**Crystals of space group I-4: density and Young's modulus**

This screening covers 10 crystals of space group I-4. For each crystal, the density and Young's modulus were computed at the SevenNet-0+D3(BJ) level using SevenNet.

```
crystal	density (g/cm³)	Young's modulus (GPa)
BSbO4	4.1	52
BaCaW2S8	4.3	16
ZnAlGaSiAs4	4.6	65
MgCdGe2As4	4.8	37
Li2GePbTe4	5.1	8
In2HgS4	5.2	34
SiGeSn2O8	6.3	144
ZrHfTiGeO8	6.8	151
ZrHfSiGeO8	6.8	243
ZrHfGe2O8	7.1	221
```

- There is a tendency for Young's modulus and density to move in the same direction. Crystals with a higher Young's modulus mostly show a higher density.
- The trend does not hold for BSbO4 and Li2GePbTe4. BSbO4 has a higher Young's modulus than Li2GePbTe4 (52 GPa and 8 GPa). Its density of 4.1 g/cm³ is still lower than the 5.1 g/cm³ of Li2GePbTe4.
- Averaged over the 3 crystals that contain zirconium, the density is 6.9 g/cm³. Averaged over the rest, it is 4.9 g/cm³.
- Of all crystals listed, ZrHfGe2O8 has the highest density (7.1 g/cm³). BSbO4 has the lowest density (4.1 g/cm³).